For 11 crystals that contain nickel we compute the volume per atom and density with r2SCAN+rVV10, using the unnamed code, and collect the results in the table below. The column of mean atomic masses follows from the formulas and owes nothing to the calculations.

```
crystal,structure,volume per atom (Å³),mean atomic mass (u),density (g/cm³)
Lu3YNi4Sb4,P-43m,20.11,111.30,9.190
Ni7Cu4PdSn4,Pmmm,13.13,77.89,9.850
NiCu7Ag2Pt2,Pmm2,12.85,92.45,11.947
V3Ni2,I4/mmm,11.83,54.04,7.588
NiSi,P2_13,11.05,43.39,6.518
GaNi3,Cu3Au type,10.97,61.45,9.303
Ga2Ni9Ge,P-3m1,10.95,61.69,9.354
Co3NiSi4,R3,10.58,43.48,6.826
NiPdB,P4/nbm,10.13,58.64,9.611
TiZn2Ni2SiO8,Imm2,9.91,32.29,5.409
NiO2,P6_3mc,9.63,30.23,5.215
```

NiCu7Ag2Pt2 shows the highest density in the table (11.947 g/cm³), while NiO2 shows the lowest (5.215 g/cm³). As a rule, though not without exception, the crystals with the higher mean atomic mass also show the higher density. Lu3YNi4Sb4 and NiPdB depart from the trend. With a mean atomic mass of 111.30 u, Lu3YNi4Sb4 exceeds NiPdB (58.64 u), yet the density of Lu3YNi4Sb4, 9.190 g/cm³, is lower than that of NiPdB, 9.611 g/cm³. The heavier atoms of Lu3YNi4Sb4 would by themselves make it denser than NiPdB. The room they take up reverses this: the volume per atom is 20.11 Å³ for Lu3YNi4Sb4 and 10.13 Å³ for NiPdB. For the 3 crystals that contain silicon, the density averages 6.251 g/cm³. The remaining crystals average 9.007 g/cm³.